Table of mean nearest-neighbour distance, maximum zone-centre phonon frequency without LO shift, density of states near the Fermi level and minimum optical phonon frequency for crystals that contain nickel

This section records the mean nearest-neighbour distance, maximum zone-centre phonon frequency without LO shift, density of states near the Fermi level and minimum optical phonon frequency calculated for 8 crystals that contain nickel. All values came from LDA calculations carried out in SIESTA.

| crystal | structure | mean nearest-neighbour distance (Å) | max. phonon at Γ, no LO shift (cm⁻¹) | DOS within 0.2 eV of the Fermi level (states/eV per atom) | min. optical phonon at Γ (cm⁻¹) |
|---|---|---|---|---|---|
| NiAu2Sn | P4/mmm | 2.788 | 184.68 | 0.6 | 35 |
| Al4NiCuIr2 | Cmmm | 2.505 | 435.65 | 0.3 | 82 |
| Al4NiRhMo2 | R-3m | 2.548 | 364.39 | 1.1 | 85 |
| NiAg2Sn | Heusler | 2.746 | 177.91 | 0.5 | 103 |
| NiCu7 | C2/m | 2.465 | 297.26 | 0.4 | 130 |
| CoNiO2 | R-3m | 1.809 | 740.48 | 0.6 | 182 |
| Ni2Si | antifluorite | 2.252 | 420.44 | 0.7 | 260 |
| NiSi2 | fluorite | 2.322 | 343.16 | 0.3 | 319 |

- The mean nearest-neighbour distance ranged from 1.809 Å for CoNiO2 to 2.788 Å for NiAu2Sn.
- On the whole, where the mean nearest-neighbour distance was larger, the minimum optical phonon frequency was lower.
- Compared with Al4NiCuIr2, NiAg2Sn had a larger mean nearest-neighbour distance, 2.746 Å against 2.505 Å, and yet a higher minimum optical phonon frequency, 103 cm⁻¹ against 82 cm⁻¹, contrary to the tendency.